**Point defects in crystals that contain magnesium: distance to the site's neighbours, change in volume per atom and density of states near the Fermi level**

The table below lists the distance to the site's neighbours, change in volume per atom and density of states near the Fermi level of 12 point defects in crystals that contain magnesium, all calculated with r2SCAN in the unnamed code.

\begin{tabular}{lrrrrr}
\hline
crystal & crystal structure & defect & mean distance to neighbours (Å) & change in volume (\%) & DOS within 0.4 eV of the Fermi level (states/eV per atom) \\
\hline
Mg2Sc6O & Fm-3m & Ca-doped, cell of 36 atoms & 3.2996 & 2.257 & 1.09 \\
CaMgSi2Ge2 & R3m & Sn-doped, cell of 24 atoms & 2.6131 & 2.175 & 0.18 \\
MgCu3Se2S2 & P3m1 & Bi-doped, cell of 32 atoms & 2.6411 & 2.172 & 0.58 \\
BaMgAgGe2 & I-4m2 & Sn-doped, cell of 25 atoms & 2.8401 & 1.863 & 0.27 \\
LiMg7 & P-6m2 & 25\% Zr & 3.1471 & 0.734 & 0.41 \\
YMgAg & P-62m & Ca-doped, cell of 27 atoms & 3.3107 & 0.574 & 0.78 \\
MgAlAu2 & P6\_3/mmc & Ga-doped, cell of 32 atoms & 2.6605 & 0.162 & 0.20 \\
Mg2Ga3Ru & R-3m & Al-doped, cell of 24 atoms & 2.8127 & 0.031 & 0.38 \\
MgB2 & P6/mmm & Zn-doped, cell of 72 atoms & 2.4875 & -0.268 & 0.20 \\
Mg6CuSb & Amm2 & 4.17\% Cd & 3.0997 & -0.780 & 0.30 \\
MgCu2O3 & Pmmn & Li-doped, cell of 48 atoms & 2.0422 & -0.781 & 0.33 \\
YMgCu & P-62m & 16.7\% Lu & 3.1411 & -1.013 & 0.76 \\
\hline
\end{tabular}

As a rule, crystals with a higher density of states near the Fermi level also have a larger distance to the site's neighbours, though there are exceptions. Compared with Mg6CuSb with 4.17% Cd, Bi-doped MgCu3Se2S2 has the higher density of states near the Fermi level (0.58 states/eV per atom against 0.30 states/eV per atom), yet its distance to the site's neighbours of 2.6411 Å is smaller than the 3.0997 Å of Mg6CuSb with 4.17% Cd.

Comparing Li-doped MgCu2O3 with Ga-doped MgAlAu2 gives another counter-example. Of the two, Li-doped MgCu2O3 has the higher density of states near the Fermi level, 0.33 states/eV per atom rather than 0.20 states/eV per atom, and yet the distance to the site's neighbours of Li-doped MgCu2O3, 2.0422 Å, is smaller than the 2.6605 Å found for Ga-doped MgAlAu2. Of the crystals in the table, Ca-doped YMgAg has the largest distance to the site's neighbours, at 3.3107 Å, and Li-doped MgCu2O3 has the smallest, at 2.0422 Å.